The values in the table are computed ones: the minimum optical phonon frequency and band gap of 8 crystals that contain silicon, from GFN1-xTB runs in tblite.

| crystal | structure | min. optical phonon at Γ (cm⁻¹) | band gap (eV) |
|---|---|---|---|
| Si6Ge7Sn2C | P3m1 | -176 | 0.00 |
| Si6SnC9 | P3m1 | -73 | 0.00 |
| SiGe8Sn | Cm | 42 | 0.00 |
| SiGe | Ama2 | 59 | 0.18 |
| ZrSi3C4 | P3m1 | 64 | 0.88 |
| Si8GeC | Imm2 | 82 | 0.18 |
| Si3PbC4 | Amm2 | 119 | 1.59 |
| Si4SnC5 | Imm2 | 130 | 1.81 |

If you compare two crystals from the table, the one with the higher minimum optical phonon frequency usually also has the larger band gap. An example that breaks the trend is Si8GeC, which has a higher minimum optical phonon frequency than ZrSi3C4 (82 cm⁻¹ and 64 cm⁻¹) but a band gap that is smaller (0.18 eV and 0.88 eV). Averaged over the 4 crystals that contain tin, the minimum optical phonon frequency is -19 cm⁻¹. For the remaining crystals the average is 81 cm⁻¹. When reading the phonon frequencies below, treat any negative entry as an imaginary frequency, which tells us that the structure is not stable as it stands.